## Films with (10-10) faces and their density of states near the Fermi level and work function

The table below lists 10 films with (10-10) faces with their density of states near the Fermi level and work function. All values were calculated with r2SCAN in the unnamed code. The geometries come from an earlier relaxation with PBEsol.

| crystal | crystal structure | film | DOS within 0.2 eV of the Fermi level (states/eV per atom) | work function (eV) |
|---|---|---|---|---|
| Os(10-10) | hcp | 7.1 Å | 1.13 | 5.2 |
| Pd3PtTe4(10-10) | P-3m1 | 7.2 Å | 0.45 | 4.8 |
| MoN(10-10) | P6_3/mmc | 7.4 Å | 0.56 | 4.8 |
| Hf3As2S3(10-10) | P-62m | 18.5 Å | 0.11 | 4.4 |
| ZrN(10-10) | NiAs type | 11.0 Å | 0.38 | 3.6 |
| TaNbC2(10-10) | R-3m | 3.6 Å | 0.45 | 3.6 |
| Zr3C2N(10-10) | P-31m | 9.7 Å | 0.38 | 3.3 |
| ZrVC2(10-10) | R-3m | 3.6 Å | 0.34 | 3.2 |
| Ti2CN(10-10) | R-3m | 3.5 Å | 0.32 | 3.1 |
| Li6ZnAg(10-10) | R-3m | 6.5 Å | 0.37 | 2.8 |

The highest density of states near the Fermi level in the table belongs to Os(10-10) (1.13 states/eV per atom). The lowest density of states near the Fermi level belongs to Hf3As2S3(10-10) (0.11 states/eV per atom). On the whole, a larger work function goes with a higher density of states near the Fermi level in this table. Expect some exceptions. Not every pair follows this. For Hf3As2S3(10-10) the work function is 4.4 eV and the density of states near the Fermi level is 0.11 states/eV per atom. For Zr3C2N(10-10) they are 3.3 eV and 0.38 states/eV per atom. So the larger work function here comes with the lower density of states near the Fermi level.